The shear modulus and transverse speed of sound of 11 crystals that contain potassium are listed in the table below. All values were calculated with SevenNet-l3i5+D3(BJ) in SevenNet.

| crystal | structure | shear modulus (GPa) | transverse speed of sound (km/s) |
|---|---|---|---|
| KAuO2 | P2_1/c | 21.39 | 1.76 |
| KPTeH2O3 | Cm | 11.80 | 1.93 |
| KCdHCO3 | P-6m2 | 15.10 | 2.02 |
| K2AgAuO4 | P-1 | 24.95 | 2.05 |
| KPH2SeO3 | Cm | 13.42 | 2.20 |
| KCdCClO3 | P-6m2 | 17.38 | 2.22 |
| KLiTaNbO6 | R3 | 33.42 | 2.51 |
| KZr2AlO6 | Pmmm | 36.42 | 3.06 |
| KLiNbSbO6 | R3 | 76.44 | 3.95 |
| KNaTa2O6 | P4/mmm | 107.90 | 3.98 |
| KTaO3 | cubic perovskite | 116.29 | 4.10 |

The highest shear modulus in the table is found for KTaO3 (116.29 GPa), and the lowest shear modulus for KPTeH2O3 (11.80 GPa). In most cases, the shear modulus is higher where the transverse speed of sound is higher.

An exception to this tendency is provided by KPH2SeO3 and KAuO2: KPH2SeO3 has the higher transverse speed of sound of the two (2.20 km/s against 1.76 km/s), yet its shear modulus (13.42 GPa) is lower than that of KAuO2 (21.39 GPa). KCdCClO3 and K2AgAuO4 likewise run counter to the trend, since for KCdCClO3 a higher transverse speed of sound (2.22 km/s versus 2.05 km/s) is accompanied by a lower shear modulus (17.38 GPa versus 24.95 GPa). A mean shear modulus of 85.87 GPa is obtained for the 3 crystals that contain tantalum, and one of 27.11 GPa for the rest. These calculations leave open whether every crystal listed can actually be prepared. Some of them exist only on paper.